### Gap between filled and empty levels, maximum atomic spin moment, distance to the site's neighbours and change in volume per atom of point defects in crystals that contain oxygen

In this table, 16 point defects in crystals that contain oxygen appear with their gap between filled and empty levels, maximum atomic spin moment, distance to the site's neighbours and change in volume per atom. None of the numbers were measured. All were calculated with LDA in the unnamed plane-wave code.

```
crystal     crystal structure                      defect  gap between filled and empty levels (eV)  max. spin moment of an atom (μB)  mean distance to neighbours (Å)  change in volume (%)
Cs2RbTaO8               I-42m   F-doped, cell of 24 atoms                                      0.03                              0.19                             2.03                  2.38
Al3GaO6                    R3  Ge-doped, cell of 40 atoms                                      0.00                              0.20                             2.06                  1.15
HfMnO3                    R3c  In-doped, cell of 40 atoms                                      0.02                              3.80                             2.33                  1.80
ZrHfO4                  P-4m2                     3.12% N                                      0.20                              0.48                             2.42                  0.38
Y2O3                     R-3c  As-doped, cell of 30 atoms                                      0.18                              0.45                             2.94                  6.40
YScAl2O6                   R3  Ge-doped, cell of 40 atoms                                      0.24                              0.14                             2.09                 -0.01
AlGaIn2O6               P-6m2  Zn-doped, cell of 40 atoms                                      0.00                              0.12                             1.98                  1.01
Hf3Ti3N4O6               Amm2                    16.7% Cl                                      0.00                              0.46                             2.38                  8.09
CaMoO4                 I4_1/a                      10% Ta                                      0.00                              0.09                             1.86                 -0.16
BaSrTiSnO6              F-43m  La-doped, cell of 40 atoms                                      0.00                              0.16                             2.73                 -0.45
MgO                 rock salt                    6.25% Au                                      0.37                              0.46                             2.24                  3.67
MgSiO3                    R-3  Au-doped, cell of 70 atoms                                      0.00                              0.43                             2.23                  1.66
ZrO2                 P4_2/nmc   N-doped, cell of 24 atoms                                      0.00                              0.48                             2.43                  0.63
In2O3                    Pbcn   N-doped, cell of 40 atoms                                      0.31                              0.55                             2.21                  0.39
AlGaBi2O6                  R3  Sn-doped, cell of 40 atoms                                      0.19                              0.16                             2.28                 -0.46
TaNb2VO10                Amm2                    12.5% Ti                                      0.10                              0.12                             1.86                 -0.63
```

Sorting the entries by maximum atomic spin moment does not put them in any recognisable order of gap between filled and empty levels.